# Crystals of space group P-43m and their calculated bulk modulus, volume per atom and transverse speed of sound

Below are the bulk modulus, volume per atom and transverse speed of sound of 10 crystals of space group P-43m. They were calculated with GFN1-xTB. The program was tblite 0.8.0.

| crystal | bulk modulus (GPa) | volume per atom (Å³) | transverse speed of sound (km/s) |
|---|---|---|---|
| Ge3Sn5 | 63 | 29.59 | 1.9 |
| SiGe4Sn3 | 69 | 26.67 | 2.1 |
| Si5Sn3 | 73 | 25.58 | 2.5 |
| Al4As3P | 68 | 21.55 | 2.9 |
| Si4Ge3Sn | 77 | 23.98 | 3.0 |
| Si4Ge3C | 100 | 19.48 | 3.6 |
| SiGe3C4 | 173 | 12.07 | 4.8 |
| B4As3P | 156 | 12.80 | 5.2 |
| Si3GeC4 | 194 | 11.50 | 5.9 |
| B4AsP3 | 159 | 12.26 | 6.1 |

Among these crystals, the transverse speed of sound is highest for B4AsP3 (6.1 km/s). It is lowest for Ge3Sn5 (1.9 km/s). In most cases, the crystal with the larger volume per atom has the lower transverse speed of sound.

Compare Si4Ge3Sn with Al4As3P. The volume per atom is larger for Si4Ge3Sn (23.98 Å³ against 21.55 Å³). The transverse speed of sound is higher for Si4Ge3Sn (3.0 km/s against 2.9 km/s). This runs against the tendency. Consider the 4 crystals that contain tin. Their transverse speed of sound has a mean of 2.4 km/s. The other crystals have a mean transverse speed of sound of 4.8 km/s.